# Density and lattice parameter a in a set of crystals with the Heusler structure that contain tin

Here we look at 7 crystals with the Heusler structure that contain tin. Their density and lattice parameter a were calculated with SevenNet-l3i5 in SevenNet 0.13.0 and are given in the table.

| crystal | density (g/cm³) | a (Å) |
|---|---|---|
| MgRh2Sn | 9.0 | 6.354 |
| Ni2AgSn | 9.6 | 6.199 |
| Ni2CuSn | 9.4 | 5.971 |
| Ni2AuSn | 12.1 | 6.195 |
| Li2MgSn | 3.5 | 6.673 |
| TiPd2Sn | 9.3 | 6.473 |
| LiRh2Sn | 9.2 | 6.214 |

The lattice parameter a and the density mostly move in opposite directions here. Not every pair fits. Ni2AgSn has a lattice parameter a of 6.199 Å and Ni2CuSn one of 5.971 Å, so the lattice parameter a of Ni2AgSn is larger, but the density of Ni2AgSn is higher: 9.6 g/cm³, compared with 9.4 g/cm³ for Ni2CuSn. Among the crystals that contain nickel, 3 in all, the mean density is 10.4 g/cm³, while the remaining crystals average 7.8 g/cm³. Replacing one element by heavier members of its group, Ni2CuSn 9.4 g/cm³, Ni2AgSn 9.6 g/cm³, Ni2AuSn 12.1 g/cm³, raises the density each time.